Below are the volume per atom, longitudinal speed of sound and transverse speed of sound of 11 crystals that contain vanadium. The values are results of MACE-MPA-0 calculations carried out with MACE.

```json
[
  {"crystal": "TiVC (P4/nmm)", "volume per atom (Å³)": 11.545, "longitudinal speed of sound (km/s)": 8.9, "transverse speed of sound (km/s)": 5.13},
  {"crystal": "TaV4C5 (I4/mmm)", "volume per atom (Å³)": 9.529, "longitudinal speed of sound (km/s)": 8.7, "transverse speed of sound (km/s)": 5.00},
  {"crystal": "TaVWSi6 (I4mm)", "volume per atom (Å³)": 13.591, "longitudinal speed of sound (km/s)": 7.2, "transverse speed of sound (km/s)": 4.21},
  {"crystal": "TaNbVN3 (Pm)", "volume per atom (Å³)": 10.289, "longitudinal speed of sound (km/s)": 7.1, "transverse speed of sound (km/s)": 3.64},
  {"crystal": "HfTiV2O8 (P1)", "volume per atom (Å³)": 10.984, "longitudinal speed of sound (km/s)": 6.7, "transverse speed of sound (km/s)": 3.56},
  {"crystal": "Zr3Hf2VN6 (C2)", "volume per atom (Å³)": 11.587, "longitudinal speed of sound (km/s)": 6.7, "transverse speed of sound (km/s)": 3.67},
  {"crystal": "V7Rh (Im-3m)", "volume per atom (Å³)": 13.457, "longitudinal speed of sound (km/s)": 6.3, "transverse speed of sound (km/s)": 2.89},
  {"crystal": "VW3Si4Ge4 (Imm2)", "volume per atom (Å³)": 14.208, "longitudinal speed of sound (km/s)": 6.2, "transverse speed of sound (km/s)": 3.82},
  {"crystal": "HfVO4 (Pc)", "volume per atom (Å³)": 10.990, "longitudinal speed of sound (km/s)": 6.2, "transverse speed of sound (km/s)": 2.99},
  {"crystal": "TaVO4 (Pmn2_1)", "volume per atom (Å³)": 11.587, "longitudinal speed of sound (km/s)": 5.8, "transverse speed of sound (km/s)": 3.05},
  {"crystal": "GdV2BiO8 (I-4m2)", "volume per atom (Å³)": 14.599, "longitudinal speed of sound (km/s)": 5.3, "transverse speed of sound (km/s)": 2.49}
]
```

The transverse speed of sound and the longitudinal speed of sound tend to increase together: crystals with a higher transverse speed of sound mostly have a higher longitudinal speed of sound. The trend is broken by VW3Si4Ge4 and HfTiV2O8. With 3.82 km/s, VW3Si4Ge4 has a higher transverse speed of sound than HfTiV2O8 with 3.56 km/s, but the longitudinal speed of sound of VW3Si4Ge4 (6.2 km/s) is lower than that of HfTiV2O8 (6.7 km/s). TaVO4 and V7Rh also deviate from the trend: TaVO4 has the higher transverse speed of sound (3.05 km/s against 2.89 km/s), but its longitudinal speed of sound is lower (5.8 km/s against 6.3 km/s).